For 8 crystals of the CdI2 type, the Poisson's ratio and lattice parameter c below were calculated with PET-MAD-S 1.6+D3(BJ) using UPET.

```
crystal	Poisson's ratio	c (Å)
SnSe2	0.28	6.1675
SnS2	0.26	5.9141
MgCl2	0.25	5.8028
PdO2	0.24	4.1244
SiSe2	0.24	6.1059
ZrSe2	0.24	6.1143
HfS2	0.23	5.8559
HfSe2	0.22	6.2105
```

Of these crystals, SnSe2 has the highest Poisson's ratio, at 0.28, and HfSe2 the lowest Poisson's ratio, at 0.22. Across these crystals, lattice parameter c and Poisson's ratio vary without a clear connection. SnSe2 and HfSe2 are close in lattice parameter c, at 6.1675 Å and 6.2105 Å, yet far apart in Poisson's ratio, at 0.28 and 0.22.